Summary of change in volume per atom, substitution energy and distance to the site's neighbours across platinum-doped crystals that contain cobalt

Below are 9 platinum-doped crystals that contain cobalt with their change in volume per atom, substitution energy and distance to the site's neighbours. All values were calculated with SevenNet-0 in SevenNet 0.13.0.

<table>
<tr><th>crystal</th><th>crystal structure</th><th>defect</th><th>change in volume (%)</th><th>substitution energy (eV)</th><th>mean distance to neighbours (Å)</th></tr>
<tr><td>TiCo2</td><td>cubic Laves</td><td>Pt-doped, cell of 24 atoms</td><td>2.75</td><td>-0.59</td><td>2.454</td></tr>
<tr><td>CoNiSi4</td><td>P4/mmm</td><td>Pt-doped, cell of 24 atoms</td><td>2.49</td><td>-0.09</td><td>2.479</td></tr>
<tr><td>NbCo6Mo</td><td>P-6m2</td><td>Pt-doped, cell of 24 atoms</td><td>2.19</td><td>-0.50</td><td>2.623</td></tr>
<tr><td>Nb2MnCoSb2</td><td>R3m</td><td>Pt-doped, cell of 24 atoms</td><td>1.97</td><td>-0.30</td><td>2.740</td></tr>
<tr><td>Fe9Co7</td><td>Pm-3m</td><td>Pt-doped, cell of 32 atoms</td><td>1.97</td><td>0.26</td><td>2.557</td></tr>
<tr><td>CoNiPdSi6</td><td>P3m1</td><td>Pt-doped, cell of 36 atoms</td><td>1.93</td><td>-0.04</td><td>2.488</td></tr>
<tr><td>CoGe</td><td>P2_13</td><td>Pt-doped, cell of 32 atoms</td><td>1.79</td><td>0.15</td><td>2.747</td></tr>
<tr><td>FeCo</td><td>CsCl type</td><td>Pt-doped, cell of 32 atoms</td><td>0.96</td><td>0.46</td><td>2.568</td></tr>
<tr><td>CoIrSi4</td><td>P4/mmm</td><td>Pt-doped, cell of 24 atoms</td><td>0.26</td><td>0.00</td><td>2.515</td></tr>
</table>

The substitution energy is highest for Pt-doped FeCo, at 0.46 eV, and lowest for Pt-doped TiCo2, at -0.59 eV. On the whole, crystals with a higher substitution energy have a smaller change in volume per atom, though not without exceptions. Pt-doped Fe9Co7 has a higher substitution energy than Pt-doped CoIrSi4 (0.26 eV against 0.00 eV), but its change in volume per atom, 1.97 %, is larger than that of Pt-doped CoIrSi4, 0.26 %. The defect energies are for neutral defects, with atoms exchanged with the pure elements.